This step of the workflow collects the density of states near the Fermi level and Fermi velocity of 9 crystals that contain indium, each calculated with PBE using FLEUR. The crystal structures used here were relaxed beforehand with LDA.

| crystal | structure | DOS within 0.2 eV of the Fermi level (states/eV per atom) | mean Fermi velocity (×10⁵ m/s) |
|---|---|---|---|
| InAg2 | R3m | 0.3 | 10.65 |
| In2SbP | Cm | 0.4 | 8.36 |
| In3Sb | Pmm2 | 0.5 | 7.91 |
| In2CoNi | P4/mmm | 0.5 | 4.78 |
| GaInAsN | P3m1 | 0.3 | 4.62 |
| Hf2InAg | P4mm | 0.6 | 3.68 |
| InCoCuPd | F-43m | 1.2 | 2.63 |
| Ti2InAg | P4mm | 1.0 | 2.58 |
| Ce3In | Cu3Au type | 3.0 | 1.40 |

In this table, a higher Fermi velocity mostly goes along with a lower density of states near the Fermi level. This does not hold for In3Sb and GaInAsN. Although In3Sb has the higher Fermi velocity of the two (7.91 ×10⁵ m/s against 4.62 ×10⁵ m/s), its density of states near the Fermi level is higher, at 0.5 states/eV per atom against 0.3 states/eV per atom.